### Computed values of outward shift of the neighbours and maximum gap near the Fermi level for point defects in crystals that contain arsenic

This entry records calculated outward shift of the neighbours and maximum gap near the Fermi level for 6 point defects in crystals that contain arsenic. All values were obtained with PBEsol as implemented in GPAW 26.7.0.

| crystal | crystal structure | defect | mean outward shift of neighbours (Å) | max. gap near the Fermi level (eV) |
|---|---|---|---|---|
| GaInAs2 | R3m | As vacancy (next to 1 Ga and 3 In), cell of 27 atoms | −0.254 | 0.4 |
| As2S3 | – | S vacancy (site 2 of 2), sheet, cell of 29 atoms | −0.199 | 1.9 |
| AlInAs2 | P-4m2 | As vacancy, +2.4% biaxial strain in the (001) plane, cell of 31 atoms | −0.156 | 0.8 |
| Ga3AlAs4 | P3m1 | Al-on-Ga antisite (site 1 of 3), cell of 32 atoms | −0.006 | 0.7 |
| BAs | zinc blende | As vacancy, cell of 31 atoms | 0.105 | 0.7 |
| BeSiAs2 | I-42d | Si-on-Be antisite, cell of 32 atoms | 0.133 | 0.8 |

The largest outward shift of the neighbours in the table belongs to the Si-on-Be antisite in BeSiAs2, at 0.133 Å. The smallest belongs to the As vacancy in GaInAs2, at −0.254 Å. For these crystals, knowing the maximum gap near the Fermi level gives little indication of the outward shift of the neighbours.